# Crystals of three elements: longitudinal speed of sound, elastic constant C11 and elastic constant C12

Here we look at 17 crystals of three elements. Their longitudinal speed of sound, elastic constant C11 and elastic constant C12 were calculated with PET-OMAD-S, using UPET, and are given in the table.

| crystal | structure | longitudinal speed of sound (km/s) | C11 (GPa) | C12 (GPa) |
|---|---|---|---|---|
| CsCdSb | P4/nmm | 2.40 | 38.48 | 7 |
| RbBrO3 | R3m | 2.99 | 42.21 | 13 |
| ZnCd3Te4 | P-4m2 | 3.29 | 66.12 | 23 |
| CaMg2Bi2 | P-3m1 | 3.43 | 68.32 | 23 |
| MgHgS2 | P3m1 | 3.91 | 79.10 | 52 |
| CdGeAs2 | I-42d | 4.10 | 84.09 | 48 |
| NaBiS2 | R-3m | 3.82 | 84.24 | 26 |
| LiIO3 | P6_3 | 4.07 | 91.44 | 38 |
| GeSnSe2 | P4/mmm | 4.04 | 97.39 | 72 |
| LiMgP | half-Heusler | 7.42 | 107.23 | 25 |
| MgSiGe | R3m | 5.47 | 120.10 | 37 |
| ZnNiCu2 | P4/mmm | 5.18 | 205.80 | 141 |
| CaRh2Si2 | I4/mmm | 5.99 | 221.58 | 95 |
| NbGaC2 | P-3m1 | 6.50 | 291.57 | 184 |
| InAlN2 | P4/nmm | 7.38 | 425.63 | 44 |
| Ta6CN2 | P312 | 5.31 | 425.92 | 171 |
| TaVN | P4/nmm | 6.28 | 473.85 | 235 |

When we compare the elastic constant C11 with the longitudinal speed of sound, we see that a higher elastic constant C11 usually comes with a higher longitudinal speed of sound. One case that goes against this is Ta6CN2 compared with LiMgP. With an elastic constant C11 of 425.92 GPa against 107.23 GPa, Ta6CN2 has the higher elastic constant C11, but its longitudinal speed of sound of 5.31 km/s is lower than the 7.42 km/s of LiMgP.